Below are 13 crystals that contain zirconium. The columns give their density, minimum direct gap, formation energy and mean nearest-neighbour distance. These values come from PBE calculations in SIESTA.

| crystal | density (g/cm³) | minimum direct gap (eV) | formation energy (eV/atom) | mean nearest-neighbour distance (Å) |
|---|---|---|---|---|
| ZrHfSe4 (Pmmn) | 6.6 | 0.327 | -1.0875 | 2.69 |
| ZrSiGe2 (R3m) | 4.3 | 0.442 | 0.2574 | 2.50 |
| Ba2SrZr3O9 (P-3m1) | 5.8 | 3.317 | -3.4729 | 2.28 |
| Zr2SnPbO6 (P4/mmm) | 6.9 | 2.044 | -2.4571 | 2.26 |
| BaSrZr2O6 (I-42m) | 5.7 | 3.415 | -3.4783 | 2.24 |
| BaZr2SnO6 (I-42m) | 6.1 | 2.748 | -2.9983 | 2.24 |
| SrZrO3 (I4/mcm) | 5.3 | 3.642 | -3.3851 | 2.21 |
| Sr2ZrHfO6 (P2_1/c) | 6.4 | 3.762 | -3.4512 | 2.19 |
| Ba2ZrTiO6 (Pmm2) | 5.9 | 2.715 | -3.4010 | 2.16 |
| Zr3HfO8 (I-42m) | 7.0 | 4.114 | -3.4849 | 2.08 |
| ZrTi2Pb3O9 (Pm) | 7.6 | 2.362 | -2.5103 | 2.04 |
| Zr2Si3C5 (R3m) | 4.2 | 0.832 | -0.0737 | 1.98 |
| ZrTi3O8 (Cmmm) | 4.5 | 1.999 | -3.2506 | 1.98 |

The formation energy mostly falls as the minimum direct gap grows. A few crystals may break this pattern. Compare SrZrO3 with Ba2SrZr3O9. The minimum direct gap is larger for SrZrO3, at 3.642 eV against 3.317 eV. The formation energy of SrZrO3, -3.3851 eV/atom, is nevertheless higher than that of Ba2SrZr3O9, -3.4729 eV/atom. 10 crystals contain oxygen. Their mean minimum direct gap is 3.012 eV. The mean for the others is 0.534 eV.